**Point defects in crystals that contain ruthenium: density of states near the Fermi level, maximum shift of a host atom, outward shift of the neighbours and defect formation energy**

For 9 point defects in crystals that contain ruthenium, we calculate the density of states near the Fermi level, maximum shift of a host atom, outward shift of the neighbours and defect formation energy with LDA, running the calculations in VASP 6.6.1, and collect the results in the table below.

| crystal | crystal structure | defect | DOS within 0.4 eV of the Fermi level (states/eV per atom) | max. shift of a host atom (Å) | mean outward shift of neighbours (Å) | defect formation energy (eV) |
|---|---|---|---|---|---|---|
| SrRuO3 | Cmcm | O vacancy (4-fold site), cell of 29 atoms | 0.64 | 0.090 | 0.074 | 4.7 |
| Ti2NiRuSi2 | R-3m | Ru-on-Si antisite, cell of 24 atoms | 0.57 | 0.221 | -0.025 | 1.1 |
| Ti2TaRu3 | P4/mmm | Ru-on-Ti antisite, cell of 24 atoms | 0.70 | 0.196 | 0.073 | 2.7 |
| CoIrRu | P3m1 | Ru-on-Co antisite, cell of 27 atoms | 1.25 | 0.040 | 0.010 | -0.1 |
| Al6NiRu | P-6m2 | Ni-on-Al antisite (next to 7 Al, 1 Ni and 3 Ru), cell of 32 atoms | 0.25 | 0.294 | -0.096 | -1.0 |
| NiRu | R-3m | Ru vacancy, cell of 31 atoms | 1.41 | 0.070 | -0.044 | 1.7 |
| AlRu3 | Fm-3m | Al vacancy, cell of 31 atoms | 1.18 | 0.086 | -0.022 | 3.0 |
| Ru2B3 | P6_3/mmc | Ru-on-B antisite (6-fold site), cell of 40 atoms | 0.37 | 0.177 | 0.177 | 8.2 |
| TaNbRu6 | P4/mmm | Ru vacancy (next to 4 Nb and 8 Ru), cell of 31 atoms | 1.07 | 0.037 | -0.014 | 2.5 |

Between the Ni-on-Al antisite in Al6NiRu, at -1.0 eV, and the Ru-on-B antisite in Ru2B3, at 8.2 eV, lie the defect formation energies of all the other crystals. Where the defect formation energy is higher, the outward shift of the neighbours tends to be larger too. With a defect formation energy of 1.7 eV, the Ru vacancy in NiRu outranks the Ru-on-Co antisite in CoIrRu at -0.1 eV. Its outward shift of the neighbours, however, comes out smaller: -0.044 Å for the Ru vacancy in NiRu against 0.010 Å for the Ru-on-Co antisite in CoIrRu. The mean defect formation energy reaches 0.6 eV in the 3 crystals that contain nickel and 3.5 eV in the remaining crystals.